Crystals of space group P4/mmm compared by bulk modulus and linear thermal expansion coefficient at 300 K

We calculated the bulk modulus and linear thermal expansion coefficient at 300 K for 7 crystals of space group P4/mmm with PBE in Quantum ESPRESSO, and the results are listed below.

```
crystal  bulk modulus (GPa)  linear thermal expansion at 300 K (×10⁻⁶/K)
MgZnO2               159.04                                         13.4
CaMgS2                63.28                                         22.2
CaPbS2                55.04                                         17.3
Sr2SeS                44.52                                         15.6
Sr2TeSe               35.94                                         17.7
Na2HF                 33.05                                         36.6
Na2BrCl               21.15                                         45.8
```

Crystals with a higher bulk modulus mostly have a smaller linear thermal expansion coefficient at 300 K. Here is one case that does not fit: the bulk modulus is 63.28 GPa for CaMgS2 and 44.52 GPa for Sr2SeS, while the linear thermal expansion coefficient at 300 K is 22.2 ×10⁻⁶/K for CaMgS2 and 15.6 ×10⁻⁶/K for Sr2SeS, so CaMgS2 has the larger linear thermal expansion coefficient at 300 K of the two. The highest bulk modulus belongs to MgZnO2 (159.04 GPa), and the lowest to Na2BrCl (21.15 GPa).